### Table of volume per atom, density and formation energy for crystals that contain nitrogen

This table contains calculated values of the volume per atom, density and formation energy for 14 crystals that contain nitrogen. The calculations were made with WC in SIESTA 5.4.2. Values of the mean atomic mass derive from the formula rather than from the calculations.

```
crystal     structure  volume per atom (Å³)  density (g/cm³)  formation energy (eV/atom)  mean atomic mass (u)
Al5GaN6          P31m                 10.72             3.73                     -1.5025                    24
Si3N4           Fd-3m                  8.38             3.97                     -1.3113                    20
AlGa3In2N6       P31m                 12.66             6.01                     -0.6529                    46
Ga5InN6            Cm                 12.21             6.21                     -0.6329                    46
GaIn2SbN2        P3m1                 18.92             6.57                     -0.0949                    75
GaSn2N       P6_3/mmc                 19.11             6.98                      0.1793                    80
TiMoN          I4_1md                 11.90             7.34                     -1.0921                    53
ZrNb7N8          Cmmm                 10.83             8.18                     -1.4697                    53
ZrTiMo4N6        P3m1                 10.19             8.24                     -1.1286                    51
LuYN2           P-3m1                 13.74             8.82                     -2.1425                    73
ZrRuMo4N6        P3m1                 10.24             8.92                     -0.7480                    55
WMoN2            P3m1                 11.68            10.94                     -0.4599                    77
TaNbN2             Cm                 10.74            11.67                     -1.5326                    75
HfN         rock salt                 11.45            13.95                     -2.1441                    96
```

Crystals with a higher mean atomic mass tend to have a higher density as well. This does not hold for GaSn2N and ZrRuMo4N6. The mean atomic mass of GaSn2N is higher, 80 u against 55 u, while its density is lower, 6.98 g/cm³ against 8.92 g/cm³. A volume per atom of 19.11 Å³ is found for GaSn2N, compared with 10.24 Å³ for ZrRuMo4N6. This difference outweighs the higher mean atomic mass of GaSn2N, and so GaSn2N is the less dense of the two. GaIn2SbN2 and ZrTiMo4N6 also run counter to the tendency, since for GaIn2SbN2 a higher mean atomic mass (75 u vs. 51 u for ZrTiMo4N6) is accompanied by a lower density (6.57 g/cm³ vs. 8.24 g/cm³ for ZrTiMo4N6). For GaIn2SbN2, heavier atoms are combined with a lower density than for ZrTiMo4N6. The explanation lies in the volume per atom, which is 18.92 Å³ for GaIn2SbN2 and only 10.19 Å³ for ZrTiMo4N6.